## Results for crystals that contain aluminium: formation energy, effective hole mass, mean nearest-neighbour distance and band gap

Below are formation energy, effective hole mass, mean nearest-neighbour distance and band gap for 10 crystals that contain aluminium. All numbers come from our own r2SCAN calculations in VASP.

```
crystal              formation energy (eV/atom)  hole mass (mₑ)  mean nearest-neighbour distance (Å)  band gap (eV)
AlGa2In2Sb5 (C222)                       −0.222             0.1                                 2.71          0.370
AlGaPN (Pmc2_1)                          −0.723             0.5                                 2.04          0.577
LuSc2AlN4 (I-4m2)                        −1.829             0.3                                 2.17          0.647
AlGa4Sb5 (Imm2)                          −0.234             0.1                                 2.66          0.656
Y2ScAlN4 (I4/mmm)                        −1.634             0.4                                 2.26          0.834
Al4Sb3As (Amm2)                          −0.319             0.2                                 2.58          0.846
Al2InSbAs2 (Imm2)                        −0.415             0.2                                 2.54          0.889
Al2Ga2SbAs2P (Ama2)                      −0.451             0.2                                 2.45          1.051
InAlN2 (C2/m)                            −0.523             0.6                                 2.13          2.124
LuYAl2O6 (P-3m1)                         −3.636             1.3                                 1.92          4.245
```

AlGa2In2Sb5 has the highest formation energy in the table, at −0.222 eV/atom, and LuYAl2O6 the lowest, at −3.636 eV/atom. We see a general tendency for a larger mean nearest-neighbour distance to go with a higher formation energy. Not every pair follows the pattern. For LuSc2AlN4 and AlGaPN, the mean nearest-neighbour distances are 2.17 Å and 2.04 Å, so LuSc2AlN4 has the larger mean nearest-neighbour distance, yet the formation energies are −1.829 eV/atom and −0.723 eV/atom, and the formation energy of LuSc2AlN4 is the lower one. Mean formation energy: −0.328 eV/atom for the 5 crystals that contain antimony, −1.669 eV/atom for all others.